Calculated density, maximum zone-centre phonon frequency without LO shift and band gap of crystals of space group R32

This table holds calculated density, maximum zone-centre phonon frequency without LO shift and band gap for 13 crystals of space group R32. The calculations were done in the unnamed plane-wave code at the r2SCAN level.

```
crystal     density (g/cm³)  max. phonon at Γ, no LO shift (cm⁻¹)  band gap (eV)
RbBe2BO3F2            2.957                                  1306           6.76
CsBe2BO3F2            3.356                                  1298           6.67
ScAlO3                3.959                                   695           4.98
YScO3                 4.620                                   612           4.94
BaTiAl2O6             5.161                                   804           1.89
BaZrAl2O6             5.794                                   762           3.55
Ni3S2                 6.074                                   357           0.00
GaInO3                6.929                                   647           2.37
BaHfAl2O6             7.153                                   764           3.79
AlBiO3                7.759                                   628           1.50
LaLuIn2O6             7.845                                   652           3.32
CrBiO3                7.987                                   618           1.04
Ag5Sn                 9.990                                   156           0.00
```

The highest maximum zone-centre phonon frequency without LO shift in the table belongs to RbBe2BO3F2, at 1306 cm⁻¹. The lowest belongs to Ag5Sn, at 156 cm⁻¹. If one sorts the crystals by band gap, the maximum zone-centre phonon frequency without LO shift mostly increases along with it: a larger band gap tends to come with a higher maximum zone-centre phonon frequency without LO shift. The tendency does not hold for YScO3 and BaTiAl2O6. With 4.94 eV against 1.89 eV, YScO3 has the larger band gap, but with 612 cm⁻¹ against 804 cm⁻¹, its maximum zone-centre phonon frequency without LO shift is lower.